### Calculated density of states near the Fermi level, volume per atom and minimum optical phonon frequency of crystals of space group P-6m2 that contain niobium

Table 1 lists the density of states near the Fermi level, volume per atom and minimum optical phonon frequency of 6 crystals of space group P-6m2 that contain niobium. I calculated all values with LDA in SIESTA.

```
crystal  DOS within 0.2 eV of the Fermi level (states/eV per atom)  volume per atom (Å³)  min. optical phonon at Γ (cm⁻¹)
ZrNbN2                                                         0.4                10.941                           170.38
NbMoS4                                                         0.4                17.435                            36.69
NbSnS4                                                         0.5                19.356                            36.25
NbSbS4                                                         0.7                19.497                            28.79
NbWSe4                                                         0.5                20.324                            26.53
HfNb3                                                          1.3                18.329                           −93.78
```

I find the highest minimum optical phonon frequency for ZrNbN2 (170.38 cm⁻¹) and the lowest minimum optical phonon frequency for HfNb3 (−93.78 cm⁻¹). On the whole, the minimum optical phonon frequency falls as the density of states near the Fermi level rises: where the density of states near the Fermi level is higher, the minimum optical phonon frequency is mostly lower. This does not hold for NbSbS4 and NbWSe4. Although NbSbS4 has the higher density of states near the Fermi level (0.7 states/eV per atom against 0.5 states/eV per atom), its minimum optical phonon frequency (28.79 cm⁻¹) is higher than that of NbWSe4 (26.53 cm⁻¹).

Negative values in the table of phonon frequencies stand for imaginary frequencies. Where they appear, the structure is not stable in the form considered here.